Crystals of space group I-42d that contain arsenic compared by lattice parameter a and band gap

We use VASP 6.6.1 to calculate, with PBEsol, the lattice parameter a and band gap of 10 crystals of space group I-42d that contain arsenic. The table collects the results. We obtain the mean atomic mass from the formula alone, not from the calculations.

```
crystal	mean atomic mass (u)	a (Å)	band gap (eV)
In2SbAs	106.6	6.3111	0.00
CuAsN2	41.6	4.5637	0.00
SiSnAs2	74.2	6.8468	0.00
GePbAs2	107.4	7.0491	0.00
CdSnAs2	95.2	6.1107	0.00
In2BiAs	128.4	6.4172	0.00
ZnSnAs2	83.5	5.8457	0.00
In2AsN	79.6	5.5765	0.00
ZnGeAs2	72.0	5.6610	0.15
AlInAs2	72.9	5.8800	0.73
```

On the whole, the crystals with the higher mean atomic mass also have the larger lattice parameter a. The tendency fails for CdSnAs2 against SiSnAs2: the mean atomic mass of CdSnAs2 is higher (95.2 u versus 74.2 u), and still its lattice parameter a is smaller (6.1107 Å versus 6.8468 Å). The lattice parameter a ranges from 4.5637 Å for CuAsN2 to 7.0491 Å for GePbAs2.